Band gaps across crystals of space group P4/mmm that contain oxygen

Here are 9 crystals of space group P4/mmm that contain oxygen with their band gaps. The values come from PBE calculations run in GPAW. Structural relaxation was done separately, with PBEsol, before any of these values were calculated. The mean atomic mass column comes straight from the formula, not from the calculations.

```
crystal	band gap (eV)	mean atomic mass (u)
Ba2TiPbO6	0.893	63
ScNbPb2O6	1.393	65
Ca2TiGeO6	1.982	30
KLaZr2O6	3.085	46
Sr2RuSnO6	0.000	49
TaAlGe2O6	1.282	45
ScFe2BiO6	0.000	46
TiAl2BiO6	0.000	41
Ba2FeMoO6	0.000	52
```

The band gap and the mean atomic mass don't appear to be related in any obvious way here.